For 16 point defects in crystals that contain tellurium I calculated the density of states near the Fermi level and change in volume per atom with PBEsol, using the unnamed code. The results are in the table below.

| crystal | crystal structure | defect | DOS within 0.4 eV of the Fermi level (states/eV per atom) | change in volume (%) |
|---|---|---|---|---|
| FeTe2 | Pnnm | As-doped, cell of 24 atoms | 0.363 | -1.73 |
| ScTe | NiAs type | 12.5% S, +1% biaxial strain in the (0001) plane | 0.712 | -2.77 |
| AlAgTe2 | Pm | Cd-doped, cell of 32 atoms | 0.433 | 0.82 |
| GaIn3GeTe5 | Imm2 | P-doped, cell of 30 atoms | 0.382 | -2.19 |
| PdTe2 | CdI2 type | Ni-doped, cell of 27 atoms | 0.447 | -0.75 |
| La2SbTe3 | P4/nmm | 16.7% P | 0.229 | -4.00 |
| La4InTe3 | I4/mmm | Pb-doped, cell of 32 atoms | 0.517 | 0.20 |
| Y4TeSe2 | R-3m | 12.5% P | 0.607 | -0.31 |
| Cu3SbTe4 | I-42m | Zn-doped, cell of 32 atoms | 0.391 | 1.09 |
| Hf5Te4 | I4/m | Cl-doped, cell of 27 atoms | 0.526 | -1.43 |
| AlCd2AgTe4 | Pmm2 | Br-doped, cell of 32 atoms | 0.093 | 1.13 |
| InTe | rock salt | Sn-doped, cell of 32 atoms | 0.433 | 0.42 |
| MnGaCu2Te4 | I-4 | Sn-doped, cell of 32 atoms | 0.285 | 1.66 |
| GaCuTe2 | R3m | Pb-doped, cell of 28 atoms | 0.265 | 5.57 |
| Sb3Te2 | R-3m | P-doped, cell of 65 atoms | 0.513 | -0.98 |
| PtTeS | Cm | P-doped, cell of 36 atoms | 0.275 | -1.54 |

- The largest change in volume per atom in the table belongs to Pb-doped GaCuTe2 (5.57 %), the smallest to La2SbTe3 with 16.7% P (-4.00 %).
- I looked for a link between density of states near the Fermi level and change in volume per atom here and did not find a clear one.
- Of the entries, 3 contain copper. Their mean change in volume per atom is 2.77 %, while the other crystals come to -1.01 %.